The degree of spin polarisation near the Fermi level, net spin moment per atom and formation energy of crystals of space group I4/mmm

Using PBEsol calculations run in VASP, the degree of spin polarisation near the Fermi level, net spin moment per atom and formation energy were determined for 7 crystals of space group I4/mmm. The results are shown below. Of the quantities in the table, the mean atomic mass is the one that follows from the formula rather than from a calculation.

```
crystal	mean atomic mass (u)	degree of spin polarisation (%)	net moment per atom (μB)	formation energy (eV/atom)
CePd2Si2	82	15	0.1	-0.94
Cs2CuCl4	67	28	0.1	-1.42
Mg2MnNi4RhC2	47	9	0.2	-0.17
LaCo2As2	81	5	0.3	-0.81
Cs2FeCl4	66	100	0.6	-1.48
Cs2CrCl4	66	100	0.6	-1.62
ZrCo2Pt2	120	49	0.6	-0.32
```

On the whole, the formation energy runs against the degree of spin polarisation near the Fermi level, with crystals of higher degree of spin polarisation near the Fermi level mostly showing a lower formation energy. A counterexample is provided by ZrCo2Pt2, whose degree of spin polarisation near the Fermi level of 49 % is higher than the 15 % of CePd2Si2, while its formation energy of −0.32 eV/atom is higher than that of CePd2Si2, which is −0.94 eV/atom.